Minimum optical phonon frequency and elastic constant C44 for a set of crystals of space group P4/mmm

The following table covers 14 crystals of space group P4/mmm. The minimum optical phonon frequency and elastic constant C44 given there were calculated in UPET with PET-OMat-S.

| crystal | min. optical phonon at Γ (cm⁻¹) | C44 (GPa) |
|---|---|---|
| TaRu6W | 103 | 180 |
| Zr2CuPt | 76 | 36 |
| MnNi9Pt2 | 82 | 117 |
| TaRuC2 | -183 | 63 |
| Ti2AlCo | 139 | 55 |
| MnFe6Co | 169 | 107 |
| TiTaAg2 | 90 | 75 |
| Ti2NbRu3 | 105 | 88 |
| Mn4Co3Pt | 82 | 107 |
| Fe2Pd9Pt | 69 | 87 |
| PtRu7 | -206 | 113 |
| InCo6BiN2 | 64 | 60 |
| CoNi9Pt2 | 83 | 121 |
| Al4Ni3Ag | 68 | 76 |

I see no clear relation between the elastic constant C44 and the minimum optical phonon frequency in this table. In the table, MnFe6Co has the highest minimum optical phonon frequency and PtRu7 the lowest minimum optical phonon frequency, with values of 169 cm⁻¹ and -206 cm⁻¹ respectively. Averaged over the 4 crystals that contain ruthenium, the minimum optical phonon frequency is -45 cm⁻¹. For the remaining crystals it is 92 cm⁻¹.

In the table of phonon frequencies, a negative value should be read as an imaginary frequency. It indicates that the structure is not stable in this form.